I ran AM05 calculations in SIESTA 5.4.2 for 9 crystals of 5 elements and collected their band gap, mean nearest-neighbour distance and formation energy in the table below. Some of these crystals exist only on paper, and calculations of this kind cannot show which of them can be made.

```
crystal               band gap (eV)  mean nearest-neighbour distance (Å)  formation energy (eV/atom)
Hg3Pb3TeSe2S3 (P31m)           0.61                                2.685                     -0.3143
ZrHfSiGeO8 (I-4)               4.13                                1.799                     -2.8526
TiRuWMoO8 (Pm)                 0.00                                1.930                     -2.0085
BaSrTiNbO6 (F-43m)             0.00                                2.160                     -3.1546
ZrTiWMoO8 (Pm)                 0.00                                1.980                     -2.4656
MgCd4HgSe3S3 (Cm)              0.91                                2.553                     -0.6480
Sr2ZrNbS2O4 (I4/m)             0.00                                2.286                     -2.5675
LaScAlBiO6 (R3)                2.42                                2.037                     -2.6710
ZrHfTiSiSe8 (I-4)              0.20                                2.457                     -0.8974
```

Of all entries, Hg3Pb3TeSe2S3 comes out with the largest mean nearest-neighbour distance (2.685 Å). The smallest mean nearest-neighbour distance is that of ZrHfSiGeO8, at 1.799 Å. Sorting by formation energy roughly sorts by mean nearest-neighbour distance too, since higher formation energies tend to come with larger mean nearest-neighbour distances. An exception is TiRuWMoO8: its formation energy is higher than that of BaSrTiNbO6 (-2.0085 eV/atom against -3.1546 eV/atom), yet its mean nearest-neighbour distance is smaller (1.930 Å against 2.160 Å).